The table below gives the maximum zone-centre phonon frequency without LO shift, minimum optical phonon frequency and mean nearest-neighbour distance of 11 crystals that contain antimony, calculated with PET-MAD-S 1.6 in UPET 0.3.1.

```
crystal        structure  max. phonon at Γ, no LO shift (cm⁻¹)  min. optical phonon at Γ (cm⁻¹)  mean nearest-neighbour distance (Å)
B2SbAs              P3m1                                 691.6                           117.41                               2.1249
Al2Ga4SbP5            Pm                                 443.4                            57.32                               2.3803
Cu2AgSbS4          I-42m                                 326.6                            45.52                               2.3444
Pd12Sn3Sb           Fmm2                                 194.6                            44.10                               2.7699
GaInSb2              R3m                                 204.1                            40.62                               2.7032
GaInBiSb             R3m                                 186.5                            37.21                               2.7710
Al2GaInSb4           R3m                                 319.3                            31.11                               2.6828
GaIn2SbN2           P3m1                                 674.7                            30.61                               2.1686
GaIn4Sb2As3          R3m                                 227.8                            28.40                               2.6489
Ba3Mg2Hf3Sb10       Amm2                                 257.1                           -53.66                               2.9765
Li2MgSb         P6_3/mmc                                 359.6                          -155.51                               2.7576
```

Of all the crystals listed, Ba3Mg2Hf3Sb10 has the largest mean nearest-neighbour distance (2.9765 Å) and B2SbAs the smallest (2.1249 Å). Compare mean nearest-neighbour distance and maximum zone-centre phonon frequency without LO shift and you find that the larger the mean nearest-neighbour distance, the lower the maximum zone-centre phonon frequency without LO shift, in most but not all cases. Li2MgSb and GaIn4Sb2As3 run against this: Li2MgSb has the larger mean nearest-neighbour distance (2.7576 Å against 2.6489 Å), yet its maximum zone-centre phonon frequency without LO shift is higher (359.6 cm⁻¹ against 227.8 cm⁻¹). The frequencies in the phonon table are real except for the negative ones, which mark imaginary frequencies. A single imaginary frequency is enough to show that the structure is not stable in this form.